Table of distance to the site's neighbours, change in volume per atom and density of states near the Fermi level for lead-doped crystals that contain magnesium

Here are 10 lead-doped crystals that contain magnesium with their distance to the site's neighbours, change in volume per atom and density of states near the Fermi level. The values were calculated with PBEsol, using VASP.

| crystal | crystal structure | defect | mean distance to neighbours (Å) | change in volume (%) | DOS within 0.4 eV of the Fermi level (states/eV per atom) |
|---|---|---|---|---|---|
| Mg4AlSb | R-3m | Pb-doped, cell of 24 atoms | 3.1573 | 1.34 | 0.26 |
| MgZn2 | P6_3/mmc | Pb-doped, cell of 36 atoms | 3.1149 | 1.99 | 0.27 |
| Mg2ZnAuSn2 | R3m | Pb-doped, cell of 24 atoms | 2.8576 | 2.78 | 0.29 |
| Mg2Hg | Pnma | Pb-doped, cell of 24 atoms | 3.0920 | 2.42 | 0.35 |
| LiMg7 | P-6m2 | Pb-doped, cell of 24 atoms | 3.1696 | 0.72 | 0.37 |
| Mg | hcp | Pb-doped, cell of 36 atoms | 3.2049 | 0.46 | 0.38 |
| MgIn2 | I4/mmm | Pb-doped, cell of 27 atoms | 3.2715 | 2.06 | 0.44 |
| MgNi2Sb | Heusler | Pb-doped, cell of 32 atoms | 2.7288 | 0.73 | 0.46 |
| MgSc2Ga2 | P4/mbm | Pb-doped, cell of 30 atoms | 2.9668 | 0.28 | 0.65 |
| Mg3Sc | Cu3Au type | Pb-doped, cell of 32 atoms | 3.1603 | -0.07 | 0.82 |

On the whole, the density of states near the Fermi level goes down as the change in volume per atom goes up: where the change in volume per atom is larger, the density of states near the Fermi level is mostly lower. An example that does not fit is Pb-doped Mg2Hg, whose change in volume per atom of 2.42 % is larger than the 1.34 % of Pb-doped Mg4AlSb, while its density of states near the Fermi level, at 0.35 states/eV per atom, is higher than the 0.26 states/eV per atom of Pb-doped Mg4AlSb.